## Properties of crystals of space group P-3m1: band gaps

The table lists the band gaps of 7 crystals of space group P-3m1, as calculated with HSE06@PBE in GPAW 26.7.0. The calculations were performed on structures relaxed in advance with PBE+D3(BJ). Values of mean atomic mass are taken from the formula and were not calculated.

```
crystal,mean atomic mass (u),band gap (eV)
CaH2O2,14.82,6.0
ZrMo2O8,37.37,4.9
GeO2,34.88,4.7
W2SeS3,90.47,1.1
ZnB2I8,100.20,1.1
Al2Se3,58.18,1.0
Sb2S3,67.94,0.7
```

Crystals with a larger band gap mostly have a lower mean atomic mass. An exception is seen for ZnB2I8 and Sb2S3: ZnB2I8 has the larger band gap of the two (1.1 eV against 0.7 eV), yet its mean atomic mass is higher (100.20 u against 67.94 u). The mean band gap is 5.2 eV for the 3 crystals that contain oxygen and 1.0 eV for all others.